# Overview of volume per atom, maximum zone-centre phonon frequency without LO shift and density in crystals of space group Pmc2_1

For 14 crystals of space group Pmc2_1, we calculated the volume per atom, maximum zone-centre phonon frequency without LO shift and density with SevenNet-0 in SevenNet 0.13.0, and the results are collected below. The mean atomic mass was worked out from the formula of each crystal, not from the calculations.

| crystal | volume per atom (Å³) | mean atomic mass (u) | max. phonon at Γ, no LO shift (cm⁻¹) | density (g/cm³) |
|---|---|---|---|---|
| Pt2SiGe | 16.4 | 122.7 | 366.2 | 12.4 |
| Pt4Si3Ge | 16.0 | 117.2 | 369.1 | 12.2 |
| PdPtSiGe | 16.0 | 100.6 | 325.9 | 10.4 |
| PdPtSi2 | 15.3 | 89.4 | 324.2 | 9.7 |
| CoPtSiGe | 14.2 | 88.7 | 359.3 | 10.4 |
| ZrHfSi2 | 17.5 | 81.5 | 347.5 | 7.7 |
| HfNbCo2Si2 | 14.0 | 74.2 | 378.9 | 8.8 |
| VNiRu2Si2 | 12.8 | 61.3 | 348.5 | 8.0 |
| HfSiC2 | 12.8 | 57.6 | 769.8 | 7.5 |
| ZrTiSi2 | 16.5 | 48.8 | 390.3 | 4.9 |
| VCo2NiSi2 | 11.7 | 47.3 | 441.4 | 6.7 |
| Al2FeCo | 12.1 | 42.2 | 398.2 | 5.8 |
| TiVO4 | 16.9 | 27.1 | 916.1 | 2.7 |
| TiSiC2 | 11.6 | 25.0 | 749.2 | 3.6 |

- Broadly speaking, crystals whose maximum zone-centre phonon frequency without LO shift is higher mostly have a lower mean atomic mass.
- Comparing Pt4Si3Ge and ZrHfSi2 shows an exception. The maximum zone-centre phonon frequency without LO shift is higher for Pt4Si3Ge (369.1 cm⁻¹) than for ZrHfSi2 (347.5 cm⁻¹). The mean atomic mass, however, is higher for Pt4Si3Ge (117.2 u) than for ZrHfSi2 (81.5 u).
- Another counter-example: although Pt2SiGe has a higher maximum zone-centre phonon frequency without LO shift than PdPtSi2 (366.2 cm⁻¹ and 324.2 cm⁻¹ respectively), its mean atomic mass is higher, at 122.7 u compared with 89.4 u.
- Averaged over the 3 entries that contain titanium, the maximum zone-centre phonon frequency without LO shift comes to 685.2 cm⁻¹, against 402.6 cm⁻¹ for the remaining crystals.
- The maximum zone-centre phonon frequency without LO shift is highest for TiVO4 and lowest for PdPtSi2, at 916.1 cm⁻¹ and 324.2 cm⁻¹ respectively.